Screening results: surface energy and maximum atomic spin moment for films with (110) faces

For this screening we calculated the surface energy and maximum atomic spin moment of 10 films with (110) faces using PBE as implemented in the unnamed plane-wave code, and the results are collected in the table.

\begin{tabular}{lrrrr}
\hline
crystal & crystal structure & film & surface energy (J/m²) & max. spin moment of an atom (μB) \\
\hline
MnFeCoNi(110) & P4mm & 4.1 Å & 1.973 & 3.51 \\
Fe2PdPt(110) & Pmmm & 6.6 Å & 1.692 & 3.09 \\
FeCoPd2(110) & Pmmm & 8.7 Å & 1.555 & 3.09 \\
FeNi(110) & P4/mmm & 7.0 Å & 2.394 & 2.94 \\
Fe4Ni(110) & I4/m & 13.5 Å & 2.612 & 2.93 \\
FeCo(110) & CsCl type & 12.1 Å & 2.299 & 2.90 \\
ZrHfCrN3(110) & I4mm & 6.7 Å & 1.224 & 2.70 \\
FeCo3B2(110) & Fmm2 & 7.3 Å & 2.566 & 2.56 \\
CoAu(110) & P4/mmm & 3.9 Å & 1.196 & 1.96 \\
ScTaFeCo(110) & P4mm & 6.5 Å & 2.005 & 0.60 \\
\hline
\end{tabular}

Across this set, knowing the surface energy of a crystal says little about its maximum atomic spin moment.